# Calculated mean nearest-neighbour distance and effective electron mass of crystals of space group Ima2

Each of the 13 crystals of space group Ima2 in the table was calculated with PBEsol in VASP 6.6.1, and the columns give the resulting mean nearest-neighbour distance and effective electron mass.

```
crystal     mean nearest-neighbour distance (Å)  electron mass (mₑ)
SiO2                                      1.615                 0.6
GaBSO2                                    1.668                 0.4
GaBSeO2                                   1.715                 0.4
SnSiO4                                    1.722                 0.7
GeO2                                      1.745                 0.5
NbAgSO2                                   2.070                 1.6
GaBP2                                     2.077                 0.3
ZrSnN2                                    2.092                 0.4
Ca2In2O5                                  2.124                 0.3
Sr2In2O5                                  2.163                 0.3
Ba2In2O5                                  2.210                 0.2
Al3GaSbAs3                                2.485                 0.1
Al2SbAs                                   2.522                 0.1
```

Where the effective electron mass is larger, the mean nearest-neighbour distance is usually smaller. Against this tendency, NbAgSO2 combines a larger effective electron mass than GaBSO2 (1.6 mₑ against 0.4 mₑ) with a mean nearest-neighbour distance that is larger (2.070 Å against 1.668 Å). Likewise, GeO2 has a larger effective electron mass than GaBSeO2, with 0.5 mₑ against 0.4 mₑ, and yet the mean nearest-neighbour distance of GeO2, at 1.745 Å, is larger than the value of 1.715 Å for GaBSeO2.